## Maximum shift of a host atom, defect formation energy, maximum gap near the Fermi level and outward shift of the neighbours of oxygen vacancies

What the table holds is the maximum shift of a host atom, defect formation energy, maximum gap near the Fermi level and outward shift of the neighbours of 8 oxygen vacancies, and every value comes from a PBEsol calculation run in VASP.

| crystal | crystal structure | defect | max. shift of a host atom (Å) | defect formation energy (eV) | max. gap near the Fermi level (eV) | mean outward shift of neighbours (Å) |
|---|---|---|---|---|---|---|
| NaLiAl2O4 | C2/m | O vacancy (6-fold site), cell of 31 atoms | 0.1 | 6.86 | 3.310 | 0.0 |
| ScAlO3 | R32 | O vacancy (next to 2 Al), cell of 39 atoms | 0.0 | 6.78 | 2.353 | 0.0 |
| ZrO2 | C2/m | O vacancy (site 2 of 4), cell of 35 atoms | 0.1 | 6.50 | 3.178 | 0.0 |
| Y2ScAlO6 | P-6m2 | O vacancy (next to 3 Sc), cell of 29 atoms | 0.0 | 6.35 | 1.608 | 0.0 |
| ZrHfTi2O8 | P2 | O vacancy (site 1 of 4), cell of 23 atoms | 0.1 | 5.97 | 2.654 | 0.1 |
| CaMgZnO3 | P3m1 | O vacancy (next to 3 Mg and 1 Zn), cell of 23 atoms | 0.3 | 5.26 | 1.153 | 0.0 |
| WO3 | P2_1/c | O vacancy (site 3 of 6), cell of 31 atoms | 0.3 | 4.32 | 0.623 | 0.0 |
| MgIn4CdO8 | F-43m | O vacancy (next to 3 In and 1 Mg), cell of 27 atoms | 0.4 | 4.29 | 0.500 | 0.1 |

- If we look down the defect formation energy column, the O vacancy in NaLiAl2O4 has the highest defect formation energy, 6.86 eV, while the O vacancy in MgIn4CdO8 has the lowest defect formation energy, 4.29 eV.
- There's a trend here: go to a higher defect formation energy and the maximum gap near the Fermi level tends to be larger too.
- One exception is the O vacancy in ScAlO3 against the O vacancy in ZrO2: the O vacancy in ScAlO3 has the higher defect formation energy (6.78 eV against 6.50 eV), yet its maximum gap near the Fermi level is smaller, 2.353 eV against 3.178 eV.
- Here's one grouping: 3 crystals that contain aluminium, with a mean defect formation energy of 6.66 eV, and the others, with a mean of 5.27 eV.

The defects are neutral, and their energies are for atoms exchanged with the pure elements.